**Calculated shear modulus and maximum zone-centre phonon frequency without LO shift of crystals of space group Fmmm**

We calculated the shear modulus and maximum zone-centre phonon frequency without LO shift of 14 crystals of space group Fmmm with PET-OMat-S in UPET 0.3.1. The table collects the results. The column of mean atomic mass comes from the formula, not from the calculations.

<table>
<tr><th>crystal</th><th>mean atomic mass (u)</th><th>shear modulus (GPa)</th><th>max. phonon at Γ, no LO shift (cm⁻¹)</th></tr>
<tr><td>Rb2Bi3</td><td>159.6</td><td>6</td><td>113</td></tr>
<tr><td>InTlAsCl</td><td>107.4</td><td>8</td><td>213</td></tr>
<tr><td>TaNb2</td><td>122.3</td><td>14</td><td>163</td></tr>
<tr><td>Ba2CrCuF8</td><td>45.2</td><td>14</td><td>461</td></tr>
<tr><td>Nb6W</td><td>105.9</td><td>24</td><td>196</td></tr>
<tr><td>Mn7FeNi8</td><td>56.9</td><td>42</td><td>266</td></tr>
<tr><td>MnAlIn</td><td>65.6</td><td>51</td><td>351</td></tr>
<tr><td>Ti2W5</td><td>145.0</td><td>78</td><td>223</td></tr>
<tr><td>TiTa2Al9</td><td>54.4</td><td>83</td><td>372</td></tr>
<tr><td>Co7Pd</td><td>64.9</td><td>85</td><td>261</td></tr>
<tr><td>Fe2Co3Ni3</td><td>58.1</td><td>89</td><td>301</td></tr>
<tr><td>Mn2Fe3Co7</td><td>57.5</td><td>112</td><td>284</td></tr>
<tr><td>WMo6</td><td>108.5</td><td>115</td><td>247</td></tr>
<tr><td>NbW6</td><td>170.8</td><td>121</td><td>224</td></tr>
</table>

A higher mean atomic mass mostly goes with a lower maximum zone-centre phonon frequency without LO shift. Against this tendency, MnAlIn has a higher mean atomic mass than Mn7FeNi8 (65.6 u and 56.9 u) and still a higher maximum zone-centre phonon frequency without LO shift (351 cm⁻¹ and 266 cm⁻¹). Ba2CrCuF8 has the highest maximum zone-centre phonon frequency without LO shift in the table (461 cm⁻¹), and Rb2Bi3 has the lowest maximum zone-centre phonon frequency without LO shift (113 cm⁻¹).